In this example, VASP and HF were used to calculate the lattice parameter a and density for 12 crystals with the rock-salt structure, and the results are collected in the table below.

| crystal | a (Å) | density (g/cm³) |
|---|---|---|
| InTe | 6.24 | 6.63 |
| PbSe | 6.37 | 7.34 |
| LiCl | 5.25 | 1.95 |
| InPd | 5.53 | 8.69 |
| NaCl | 5.77 | 2.02 |
| MnO | 4.52 | 5.10 |
| KCl | 6.54 | 1.77 |
| SrO | 5.22 | 4.84 |
| HfC | 4.70 | 12.20 |
| CdSe | 5.84 | 6.39 |
| PbS | 6.16 | 6.79 |
| CdO | 4.75 | 7.97 |

Within this table, knowing the density of a crystal does not help to predict its lattice parameter a in any clear way.